This table gives the volume per atom and net spin moment per atom of 13 crystals that contain germanium. The figures were calculated, using PBEsol within the unnamed code. Bear in mind that the mean atomic mass is a property of the formula alone and not an output of the calculations.

```
crystal         structure  volume per atom (Å³)  mean atomic mass (u)  net moment per atom (μB)
MnCd2Re5Ge4          Cmmm                  17.4                125.11                      0.24
FeNi3Ir3Ge           P4mm                  12.4                110.15                      0.42
MnCoIrGe            F-43m                  12.7                 94.68                      1.25
BaMnGe2            I4/mmm                  23.0                 84.38                      0.00
Mn3CdGe2           P6/mmm                  15.7                 70.41                      1.14
FeGe                P2_13                  12.1                 64.24                      0.51
Co5Ni3Ge4            Pmm2                  11.2                 63.44                      0.07
TiCo2Ge           Heusler                  12.0                 59.59                      0.49
HfMn3Fe3Si4Ge2         P1                  12.5                 59.11                      0.66
Co6SiGe2              P-6                  11.1                 58.55                      0.61
Mn4SiGe3               R3                  12.1                 58.22                      0.51
LiFe6Ge4             R-3m                  12.2                 57.50                      0.84
Co5Si3Ge2          P4/mmm                  11.0                 52.42                      0.26
```

The mean atomic mass and the net spin moment per atom show no obvious connection across these crystals. For the net spin moment per atom, the extremes are MnCoIrGe (1.25 μB) and BaMnGe2 (0.00 μB), the former being the largest and the latter the smallest.